Here we have 7 gallium vacancies, and for each one the table lists the maximum gap near the Fermi level and defect formation energy, which we calculated with PBEsol in Quantum ESPRESSO.

```
crystal     crystal structure                                               defect  max. gap near the Fermi level (eV)  defect formation energy (eV)
LaGaO3                   R-3c                         Ga vacancy, cell of 29 atoms                                 3.8                          8.87
Ga3AsP2                 I-4m2  Ga vacancy (next to 2 As and 2 P), cell of 29 atoms                                 1.1                          3.64
Ga2CuAgSe4                I-4           Ga vacancy (site 2 of 2), cell of 31 atoms                                 0.3                          2.74
Ga2CdGeN4                 I-4           Ga vacancy (site 1 of 2), cell of 31 atoms                                 0.4                          6.96
Ga5InN6                    R3           Ga vacancy (site 2 of 3), cell of 23 atoms                                 0.6                          7.60
Ga4As3P                    Cm           Ga vacancy (site 2 of 4), cell of 31 atoms                                 0.5                          3.10
GaInAsP                   R3m                         Ga vacancy, cell of 27 atoms                                 0.4                          2.32
```

For defect formation energy, the two ends are the Ga vacancy in LaGaO3 at 8.87 eV and the Ga vacancy in GaInAsP at 2.32 eV. A crystal with a higher defect formation energy here usually also has a larger maximum gap near the Fermi level, though it isn't a strict rule.

If you compare the Ga vacancy in Ga2CdGeN4 with the Ga vacancy in Ga4As3P, it goes against the trend. The Ga vacancy in Ga2CdGeN4 has the higher defect formation energy (6.96 eV against 3.10 eV), and still its maximum gap near the Fermi level (0.4 eV) is smaller than that of the Ga vacancy in Ga4As3P (0.5 eV). Take the 3 crystals that contain phosphorus. Their mean defect formation energy is 3.02 eV. For the remaining crystals it's 6.54 eV. So the defects are taken as neutral, and each energy refers to atoms being exchanged with the pure elements.